## Results for crystals with the antifluorite structure: formation energy, lattice parameter a and Fermi velocity

The table below lists the formation energy, lattice parameter a and Fermi velocity of 11 crystals with the antifluorite structure, as calculated with LDA in GPAW 26.7.0.

```
crystal  formation energy (eV/atom)  a (Å)  mean Fermi velocity (×10⁵ m/s)
Ti2Co                        −0.092  5.658                            2.83
Zn2Pb                         0.326  6.402                           10.96
In2Au                        −0.299  6.452                           11.51
In2Rh                        −0.329  6.225                            8.64
Ga2Pd                        −0.486  5.839                           11.20
Rh2P                         −0.781  5.464                            8.81
Rh2Bi                         0.154  6.083                            6.40
V2Co                          0.336  5.426                            2.35
In2Pd                        −0.446  6.279                           11.96
Al2Ru                        −0.310  5.771                            7.83
Ge2Sn                         0.364  6.608                            9.66
```

Comparing the columns shows that a higher Fermi velocity mostly accompanies a larger lattice parameter a, even if the pattern has exceptions. A counterexample appears with Rh2Bi and Rh2P: with 6.083 Å against 5.464 Å, Rh2Bi has the larger lattice parameter a, and still its Fermi velocity is lower, at 6.40 ×10⁵ m/s compared with 8.81 ×10⁵ m/s. A similar lattice parameter a, 5.464 Å for Rh2P and 5.426 Å for V2Co, does not lead to a similar Fermi velocity here: the values are 8.81 ×10⁵ m/s and 2.35 ×10⁵ m/s.